Computed band gaps for crystals of space group P-3m1 that contain oxygen

Here are the band gaps of 8 crystals of space group P-3m1 that contain oxygen, as obtained from RPBE calculations with GPAW 26.7.0. These runs start from structures that had already been relaxed with PBEsol. The mean atomic mass is not a calculated result. It follows directly from the chemical formula.

| crystal | band gap (eV) | mean atomic mass (u) |
|---|---|---|
| KBa2Ta3O9 | 0.000 | 66.7 |
| SrLa2Sn3O9 | 0.000 | 57.7 |
| LaAl2BiO6 | 2.296 | 49.8 |
| KBa2Nb3O9 | 0.000 | 49.1 |
| Ce2TiO6 | 1.123 | 47.1 |
| AlInCu2O4 | 0.811 | 41.6 |
| ScGa2InO6 | 2.289 | 39.5 |
| AlGa2InO6 | 2.317 | 37.7 |

There is a tendency for the band gap to be smaller where the mean atomic mass is higher. The trend breaks for LaAl2BiO6 and AlInCu2O4. Although LaAl2BiO6 has the higher mean atomic mass of the two (49.8 u and 41.6 u), its band gap is larger, at 2.296 eV against 0.811 eV.